### Formation energy, volume per atom and elastic constant C33 in a set of crystals of four elements

This table reports calculated formation energy, volume per atom and elastic constant C33 for 13 crystals of four elements. The calculations were made with PET-MAD-S 1.6 in UPET. Unlike the other columns, the mean atomic mass was not calculated but derived from the formula of each crystal.

```
crystal      structure  formation energy (eV/atom)  volume per atom (Å³)  C33 (GPa)  mean atomic mass (u)
Zr4Te3SeS4         R3m                     -1.4978                 27.87       66.9                  79.6
RbInPbP2         P-4m2                     -0.1590                 36.61       36.5                  93.9
AlIn3Sb2As2        R3m                     -0.3014                 30.06      100.9                  95.6
TiCuAgRu         I-4m2                     -0.1127                 14.40      222.1                  80.1
AlBSbN             R3m                      0.0626                 15.08       84.6                  43.4
Si4SnPbC4         P3m1                      0.2821                 14.83       98.7                  48.6
Sr2Ag2PbAs       P-6m2                     -0.6625                 27.61       51.5                 112.2
ScAlIn4N6         P3m1                     -0.6097                 14.51      245.4                  51.3
TiRuCN             R3m                     -0.5892                 10.31      285.9                  43.7
In4BSb2P3          R3m                      0.0847                 26.31      128.6                  80.7
MgZn3Te2Se2       P3m1                     -0.8015                 26.67       97.8                  79.2
LiIn2TlC2        P-6m2                      0.3145                 18.43       50.7                  77.5
B5SbAsP3           R3m                     -0.1637                 13.29      372.1                  34.4
```

Among these crystals, the elastic constant C33 reaches its maximum of 372.1 GPa for B5SbAsP3 and its minimum of 36.5 GPa for RbInPbP2. Crystals with a larger volume per atom mostly have a lower elastic constant C33. Compared with LiIn2TlC2, AlIn3Sb2As2 has a larger volume per atom, 30.06 Å³ against 18.43 Å³. Its elastic constant C33, however, is higher: 100.9 GPa for AlIn3Sb2As2 and 50.7 GPa for LiIn2TlC2. The mean elastic constant C33 is 62.2 GPa for the 3 crystals that contain lead and 165.5 GPa for the others.